Using UPET 0.3.1 and PET-OMAD-S, I worked out the mean nearest-neighbour distance, formation energy and density of 7 crystals of space group P3m1. The results are gathered in the table. No calculation lies behind the mean atomic mass. The formula fixes it.

| crystal | mean nearest-neighbour distance (Å) | formation energy (eV/atom) | density (g/cm³) | mean atomic mass (u) |
|---|---|---|---|---|
| CsKSn2P2 | 2.854 | -0.3599 | 4.267 | 79 |
| Ga5BAs2N4 | 1.941 | -0.2970 | 5.861 | 47 |
| K2GeSnSb2 | 3.036 | -0.2965 | 4.246 | 86 |
| Al2Ga3InSb6 | 2.669 | -0.1010 | 5.168 | 92 |
| TaC | 2.069 | -0.0586 | 11.645 | 96 |
| Ge2SnPb3 | 2.762 | 0.2351 | 7.289 | 148 |
| Nb3Ge2SnC2 | 2.250 | 0.4116 | 6.773 | 71 |

The density and the formation energy largely move in step: the higher the one, the higher the other, as a rule. The tendency does not hold for TaC compared with Nb3Ge2SnC2. Although the density of TaC is higher (11.645 g/cm³ against 6.773 g/cm³), its formation energy, -0.0586 eV/atom, is lower than the 0.4116 eV/atom of Nb3Ge2SnC2. On average, the formation energy is 0.1167 eV/atom for the 3 crystals that contain germanium and -0.2041 eV/atom for the rest.